**Calculated band gaps of crystals of space group P4/nmm**

The band gaps of the 8 crystals of space group P4/nmm in the following table are calculated values, obtained with LDA as implemented in CP2K 2026.2. The crystal structures used here had been relaxed beforehand with PBE+D3(BJ). The mean atomic mass needs no calculation of the crystal and is obtained from the formula alone.

| crystal | band gap (eV) | mean atomic mass (u) |
|---|---|---|
| CaGeF4 | 4.1 | 31 |
| CaSnF4 | 3.5 | 39 |
| FeS | 0.0 | 44 |
| MgZnSn2O4 | 1.3 | 49 |
| CaPbF4 | 4.0 | 54 |
| SnO | 0.0 | 67 |
| NiSe | 0.0 | 69 |
| Fe2TeSe | 0.0 | 80 |

In general, a larger band gap goes along with a lower mean atomic mass in this set. CaPbF4 and FeS go against this: CaPbF4 has the larger band gap of the two (4.0 eV against 0.0 eV), yet its mean atomic mass is higher (54 u against 44 u). Along the series CaGeF4 4.1 eV, CaSnF4 3.5 eV, CaPbF4 4.0 eV, the band gap does not change in one direction all the way. Band gaps calculated with LDA are usually smaller than measured ones.